We report here the change in volume per atom, distance to the site's neighbours and maximum gap near the Fermi level of 14 magnesium-doped crystals, each calculated with PBEsol in the unnamed plane-wave code.

| crystal | crystal structure | defect | change in volume (%) | mean distance to neighbours (Å) | max. gap near the Fermi level (eV) |
|---|---|---|---|---|---|
| Cd2TeSe | P3m1 | Mg-doped, cell of 32 atoms | -0.262 | 2.7043 | 0.231 |
| CdSe | zinc blende | Mg-doped, cell of 32 atoms | -0.441 | 2.5769 | 0.599 |
| AgAuO | Cmme | Mg-doped, cell of 24 atoms | -4.566 | 1.9633 | 0.628 |
| PbTe | rock salt | Mg-doped, cell of 32 atoms | -1.243 | 3.0716 | 0.636 |
| Sc2InN3 | P-3m1 | Mg-doped, cell of 48 atoms | -0.708 | 2.2882 | 0.824 |
| Na3AgO2 | Ibam | Mg-doped, cell of 24 atoms | 0.212 | 2.0843 | 0.902 |
| Hf3N4 | I-43d | Mg-doped, cell of 56 atoms | 0.084 | 2.3517 | 1.117 |
| Al7GaAs8 | P-4m2 | Mg-doped, cell of 32 atoms | 0.923 | 2.5602 | 1.326 |
| LaBi2IO4 | P4/mmm | Mg-doped, cell of 32 atoms | -0.008 | 2.0725 | 1.575 |
| KNaLi6Pb2O8 | P1 | Mg-doped, cell of 36 atoms | 2.366 | 1.9541 | 1.755 |
| PbTiO3 | P4mm | Mg-doped, cell of 40 atoms | 2.734 | 2.0333 | 1.868 |
| LiH | rock salt | Mg-doped, cell of 54 atoms | 1.603 | 1.9696 | 2.744 |
| ZnSiO3 | Ibam | Mg-doped, cell of 40 atoms | 0.099 | 1.9326 | 3.555 |
| SiO2 | P3_221 | Mg-doped, cell of 27 atoms | 9.281 | 1.9136 | 4.628 |

Among the crystals listed, the largest maximum gap near the Fermi level is found for Mg-doped SiO2, at 4.628 eV, while Mg-doped Cd2TeSe has the smallest, at 0.231 eV. There is a clear tendency for the change in volume per atom to be larger in crystals whose maximum gap near the Fermi level is larger. Exceptions do occur. Mg-doped PbTe has a larger maximum gap near the Fermi level than Mg-doped Cd2TeSe (0.636 eV against 0.231 eV), yet its change in volume per atom is smaller (-1.243 % against -0.262 %). A further exception is Mg-doped LaBi2IO4 compared with Mg-doped Na3AgO2: its maximum gap near the Fermi level is larger (1.575 eV against 0.902 eV), yet its change in volume per atom is smaller (-0.008 % against 0.212 %).